I ran SevenNet-0+D3(BJ) calculations in SevenNet for 15 sheets that contain sulfur, and the table collects the resulting mean nearest-neighbour distance, layer spacing and energy above the bulk.

```
crystal,form,mean nearest-neighbour distance (Å),layer spacing (Å),energy above the bulk (J/m²)
InBi2SbTe4S2,2 layers,2.8685,9.774,0.41
BiSbS3,3 layers,2.6469,9.082,0.38
HfSeS,4 layers,2.5819,5.925,0.44
SnS2,2 layers,2.5812,5.842,0.29
Hf3SeS5,2 layers,2.5411,5.795,0.44
HfS2,3 layers,2.5387,5.737,0.44
MoTeS,2 layers,2.5099,6.836,0.50
GaIn3Se2S2,2 layers,2.5023,8.261,0.29
MoSeS,3 layers,2.4518,6.124,0.50
GaInS2,3 layers,2.4419,7.946,0.29
WMoSeS3,2 layers,2.4234,6.062,0.52
WS2,2 layers,2.4099,6.012,0.52
W2MoS6,2 layers,2.4082,5.988,0.54
MoS2,3 layers,2.4032,5.891,0.51
PtS2,4 layers,2.3939,4.781,0.63
```

For MoTeS and GaIn3Se2S2, the mean nearest-neighbour distances of 2.5099 Å and 2.5023 Å are practically the same, while the energies above the bulk of 0.50 J/m² and 0.29 J/m² differ clearly. The mean nearest-neighbour distance and the energy above the bulk largely move against each other: the larger the one, the lower the other, as a rule. The rule does not hold for HfSeS compared with GaIn3Se2S2. Its mean nearest-neighbour distance is larger (2.5819 Å versus 2.5023 Å), but its energy above the bulk is higher (0.44 J/m² versus 0.29 J/m²). The 3 crystals that contain indium average 0.33 J/m² in energy above the bulk. The remaining ones average 0.48 J/m².